### Elastic constant C33 and elastic constant C11: results for crystals of four elements

Here are the calculated elastic constant C33 and elastic constant C11 of 14 crystals of four elements. Method: PBEsol, run in the unnamed code.

<table>
<tr><th>crystal</th><th>C33 (GPa)</th><th>C11 (GPa)</th></tr>
<tr><td>TaNbV2C4 (P4/mmm)</td><td>707</td><td>609.0</td></tr>
<tr><td>Ti2MoCN2 (I4/mmm)</td><td>647</td><td>584.7</td></tr>
<tr><td>HfTaNbC3 (P3m1)</td><td>551</td><td>583.8</td></tr>
<tr><td>TiTaCN (P4/mmm)</td><td>716</td><td>573.7</td></tr>
<tr><td>MgTiCo6C2 (P4/mmm)</td><td>427</td><td>459.1</td></tr>
<tr><td>VIrRuGe (P4mm)</td><td>332</td><td>444.8</td></tr>
<tr><td>YScGaN3 (P3m1)</td><td>378</td><td>347.9</td></tr>
<tr><td>NbAlCuAg (P4mm)</td><td>186</td><td>242.3</td></tr>
<tr><td>MgZnCd2O4 (P-4m2)</td><td>141</td><td>168.4</td></tr>
<tr><td>MgZnSeS (P3m1)</td><td>99</td><td>92.7</td></tr>
<tr><td>MgSnAsP (R3m)</td><td>79</td><td>91.1</td></tr>
<tr><td>ZnCd5SeS5 (P31m)</td><td>101</td><td>87.1</td></tr>
<tr><td>Cs2AuPBr6 (P4/mmm)</td><td>33</td><td>73.7</td></tr>
<tr><td>BaSrAsCl (P4/mmm)</td><td>102</td><td>63.7</td></tr>
</table>

The elastic constant C11 is highest for TaNbV2C4, with 609.0 GPa, and lowest for BaSrAsCl, with 63.7 GPa. In most cases, the crystal with the higher elastic constant C11 also has the higher elastic constant C33. Not all crystals follow this. MgSnAsP has a higher elastic constant C11 than BaSrAsCl, 91.1 GPa against 63.7 GPa. Its elastic constant C33, 79 GPa, is still lower than the 102 GPa of BaSrAsCl. For the 5 crystals that contain carbon, the elastic constant C11 averages 562.1 GPa. The remaining crystals average 179.1 GPa.